The defect formation energy and density of states near the Fermi level in this table came from PBE calculations run in GPAW 26.7.0, one for each of the 12 point defects in crystals that contain gallium.

| crystal | crystal structure | defect | defect formation energy (eV) | DOS within 0.4 eV of the Fermi level (states/eV per atom) |
|---|---|---|---|---|
| Ga3SbS4 | I4/mmm | S-on-Ga antisite (site 1 of 2), cell of 32 atoms | 1.319 | 0.36 |
| Li4Ga2PdPt | R3m | Ga-on-Pt antisite, cell of 32 atoms | 1.264 | 0.33 |
| TiGa5Co | P4/mmm | Co-on-Ga antisite (12-fold site), cell of 28 atoms | -0.934 | 0.43 |
| GaBi | zinc blende | Bi interstitial, cell of 33 atoms | 1.767 | 0.17 |
| Hf5Ga3 | P6_3/mcm | Hf-on-Ga antisite, cell of 32 atoms | 2.999 | 0.78 |
| MnGa4 | Im-3m | Ga interstitial, cell of 31 atoms | 1.694 | 0.40 |
| AlGaSe3 | R-3 | Al interstitial, cell of 31 atoms | 0.237 | 0.20 |
| GaAl3As4 | P2/m | Al-on-Ga antisite, cell of 32 atoms | -0.551 | 0.31 |
| Li2Ga4PtRh | R-3m | Li vacancy, cell of 31 atoms | 0.559 | 0.36 |
| Ga3Sb2As | P3m1 | Ga-on-Sb antisite (site 1 of 2), cell of 24 atoms | 1.016 | 0.20 |
| Sc2GaBi3 | P-6m2 | Bi vacancy (7-fold site), cell of 23 atoms | 0.929 | 0.60 |
| Ga2InBi3 | P3m1 | Bi vacancy (next to 4 Ga), cell of 23 atoms | 1.877 | 0.25 |

The highest density of states near the Fermi level in the table belonged to the Hf-on-Ga antisite in Hf5Ga3 (0.78 states/eV per atom), and the lowest density of states near the Fermi level belonged to the Bi interstitial in GaBi (0.17 states/eV per atom). The densities of states near the Fermi level and defect formation energies in the table did not line up in any clear way.

For the defects, we used neutral charge states and energies relative to the pure elements, with which atoms were exchanged.